For 8 films with (11-20) faces that contain mercury, we calculated the mean nearest-neighbour distance and surface energy with PET-OMat-S, using UPET. The results are given below.

| crystal | crystal structure | film | mean nearest-neighbour distance (Å) | surface energy (J/m²) |
|---|---|---|---|---|
| CdHgTeS(11-20) | R3m | 8.9 Å | 2.6131 | 0.12 |
| HgGeAsN(11-20) | P3m1 | 3.9 Å | 2.0290 | 0.23 |
| Cd2HgSeS2(11-20) | P3m1 | 8.5 Å | 2.5342 | 0.24 |
| Cd4HgSe4S(11-20) | R3m | 4.3 Å | 2.5724 | 0.19 |
| MgZnHgTe3(11-20) | P3m1 | 9.0 Å | 2.7124 | 0.18 |
| MgZn2HgS4(11-20) | P3m1 | 7.8 Å | 2.3592 | 0.31 |
| InHg(11-20) | R-3m | 11.1 Å | 3.0800 | 0.28 |
| PrHg2(11-20) | P6/mmm | 5.1 Å | 3.2486 | 0.67 |

The mean nearest-neighbour distance spans from 2.0290 Å for HgGeAsN(11-20) to 3.2486 Å for PrHg2(11-20). No systematic trend connects the surface energy with the mean nearest-neighbour distance in the table.